A comparison of band gap and effective hole mass in crystals of space group Cm

In the following table, 9 crystals of space group Cm are compared by their band gap and effective hole mass. These values come from calculations with PBEsol in GPAW. For the relaxation of the crystal structures, PBE was used, a different method from the one behind these values.

| crystal | band gap (eV) | hole mass (mₑ) |
|---|---|---|
| Y2HfTiO7 | 4.3 | 1.55 |
| ScAlN2 | 2.8 | 1.41 |
| KZrTiBiO6 | 3.0 | 0.96 |
| Zn3Be3Se2S4 | 2.7 | 0.40 |
| Al7InAs3P5 | 1.4 | 0.29 |
| Al4GaIn3As2P6 | 1.0 | 0.22 |
| Ga7InAs3P5 | 0.7 | 0.13 |
| AlIn2As2P | 0.4 | 0.08 |
| AlGa2SbAs2 | 0.3 | 0.07 |

When the crystals are compared, those with a larger effective hole mass usually also show a larger band gap, though there may be exceptions. ScAlN2 and KZrTiBiO6 go against this tendency. ScAlN2 has the larger effective hole mass of the two (1.41 mₑ against 0.96 mₑ), but its band gap (2.8 eV) is smaller than that of KZrTiBiO6 (3.0 eV). The effective hole mass ranges from 0.07 mₑ for AlGa2SbAs2 up to 1.55 mₑ for Y2HfTiO7. The band gaps from PBEsol are usually below the measured band gaps.